Computed Poisson's ratio and shear modulus of crystals of three elements

I ran PET-MAD-S 1.6 calculations in UPET 0.3.1 for 13 crystals of three elements, and the table gives the Poisson's ratio and shear modulus that came out of them. The mean atomic mass is not a result of the calculations. It follows from the formula.

| crystal | Poisson's ratio | mean atomic mass (u) | shear modulus (GPa) |
|---|---|---|---|
| In3Au2Pd (R3m) | 0.4690 | 140.8 | 5.1 |
| InCu2Au (P-3m1) | 0.3894 | 109.7 | 24.8 |
| MgCd2Ag3 (P-3m1) | 0.3799 | 95.5 | 18.5 |
| Cd4TeSe3 (P-43m) | 0.3544 | 101.8 | 14.3 |
| AlInBi2 (Pmmm) | 0.3166 | 139.9 | 21.1 |
| KTlBr2 (P-3m1) | 0.3096 | 100.8 | 7.1 |
| Al2SbAs (P3m1) | 0.2682 | 62.7 | 32.1 |
| Ga3AsN2 (Imm2) | 0.2668 | 52.0 | 70.8 |
| Rb2PtCl6 (Fm-3m) | 0.2572 | 64.3 | 7.8 |
| Al6P5N (P31m) | 0.2558 | 27.6 | 56.1 |
| Ga3As2P (Imm2) | 0.2362 | 65.0 | 42.9 |
| Ca4ZnBi (P4mm) | 0.2313 | 72.4 | 17.9 |
| NbMoS4 (Pmn2_1) | 0.1888 | 52.8 | 67.7 |

On the whole, the mean atomic mass is lower where the shear modulus is higher, though not in every case. The tendency does not hold for InCu2Au and Rb2PtCl6. The shear modulus of InCu2Au is 24.8 GPa and that of Rb2PtCl6 is 7.8 GPa, but the mean atomic mass of InCu2Au, 109.7 u, is higher than the 64.3 u of Rb2PtCl6.

The 3 crystals that contain arsenic have a mean shear modulus of 48.6 GPa, the others one of 24.0 GPa. The shear modulus ranges from 5.1 GPa for In3Au2Pd to 70.8 GPa for Ga3AsN2.